We calculated the change in volume per atom and distance to the site's neighbours of 15 niobium-doped crystals at the PBE+D3(BJ) level with VASP. The values are listed in the table below.

| crystal | crystal structure | defect | change in volume (%) | mean distance to neighbours (Å) |
|---|---|---|---|---|
| W2Mo2Te3Se5 | P3m1 | Nb-doped, cell of 36 atoms | 0.3 | 2.6567 |
| VWSe4 | P-6m2 | Nb-doped, cell of 24 atoms | 0.6 | 2.5672 |
| TiSnSeS3 | P3m1 | Nb-doped, cell of 24 atoms | −1.1 | 2.4750 |
| Ta2Se | P4/nmm | Nb-doped, cell of 24 atoms | −0.2 | 2.7793 |
| ZrBr3 | P6_3/mcm | Nb-doped, cell of 24 atoms | −1.3 | 2.6539 |
| TiSnS4 | P2/m | Nb-doped, cell of 24 atoms | 1.3 | 2.4698 |
| ZrHfS4 | C2/m | Nb-doped, cell of 36 atoms | −1.6 | 2.4800 |
| ZrSnSe2S2 | P3m1 | Nb-doped, cell of 24 atoms | −0.3 | 2.5554 |
| Mo4Te3SeS4 | Cm | Nb-doped, cell of 24 atoms | 0.2 | 2.4950 |
| ZrHf3SeS7 | Cm | Nb-doped, cell of 24 atoms | −2.0 | 2.5003 |
| TaWSe2S2 | P3m1 | Nb-doped, cell of 36 atoms | −0.1 | 2.5159 |
| ZrSnTe4 | P-3m1 | Nb-doped, cell of 24 atoms | −1.2 | 2.7857 |
| Hf3SeS5 | P3m1 | Nb-doped, cell of 36 atoms | −1.3 | 2.5021 |
| HfSnSeS3 | P3m1 | Nb-doped, cell of 24 atoms | −2.2 | 2.5607 |
| WS2 | P6_3/mmc | Nb-doped, cell of 24 atoms | 0.3 | 2.4346 |

Nb-doped ZrSnTe4 shows the largest distance to the site's neighbours of all entries, 2.7857 Å. At the other end of the range lies Nb-doped WS2, with 2.4346 Å. For the crystals considered here, knowing the change in volume per atom gives little indication of the distance to the site's neighbours. The 10 crystals that contain sulfur have a mean distance to the site's neighbours of 2.4989 Å, compared with 2.6886 Å for the remainder.